## Results for the lattice parameters a of crystals of the NiAs type

We calculated the lattice parameters a of 18 crystals of the NiAs type with WC, using Quantum ESPRESSO, and collected the results in the table below. The column for mean atomic mass followed from the composition alone and did not depend on the calculations.

```json
[
  {"crystal": "PtPb", "mean atomic mass (u)": 201.14, "a (Å)": 4.3015},
  {"crystal": "SiGe", "mean atomic mass (u)": 50.36, "a (Å)": 3.7689},
  {"crystal": "BAs", "mean atomic mass (u)": 42.87, "a (Å)": 3.2236},
  {"crystal": "PdPb", "mean atomic mass (u)": 156.81, "a (Å)": 4.2430},
  {"crystal": "BeTe", "mean atomic mass (u)": 68.31, "a (Å)": 3.8170},
  {"crystal": "PtB", "mean atomic mass (u)": 102.95, "a (Å)": 3.7052},
  {"crystal": "CdAu", "mean atomic mass (u)": 154.69, "a (Å)": 4.2877},
  {"crystal": "PtSn", "mean atomic mass (u)": 156.90, "a (Å)": 4.1402},
  {"crystal": "NiSb", "mean atomic mass (u)": 90.23, "a (Å)": 3.9271},
  {"crystal": "NbTe", "mean atomic mass (u)": 110.25, "a (Å)": 4.4906},
  {"crystal": "IrPb", "mean atomic mass (u)": 199.71, "a (Å)": 4.1365},
  {"crystal": "RhB", "mean atomic mass (u)": 56.86, "a (Å)": 3.3617},
  {"crystal": "PbTe", "mean atomic mass (u)": 167.40, "a (Å)": 4.4696},
  {"crystal": "RhPb", "mean atomic mass (u)": 155.06, "a (Å)": 4.0410},
  {"crystal": "PtBi", "mean atomic mass (u)": 202.03, "a (Å)": 4.3787},
  {"crystal": "CoSi", "mean atomic mass (u)": 43.51, "a (Å)": 3.3511},
  {"crystal": "PbSe", "mean atomic mass (u)": 143.09, "a (Å)": 4.2101},
  {"crystal": "MgSe", "mean atomic mass (u)": 51.64, "a (Å)": 3.8354}
]
```

A higher mean atomic mass was, as a rule, accompanied by a larger lattice parameter a. The tendency did not hold for IrPb compared with NbTe: with a higher mean atomic mass (199.71 u against 110.25 u), IrPb had a smaller lattice parameter a, 4.1365 Å against 4.4906 Å. The 3 crystals that contain boron had a mean lattice parameter a of 3.4302 Å, compared with 4.0932 Å for the others.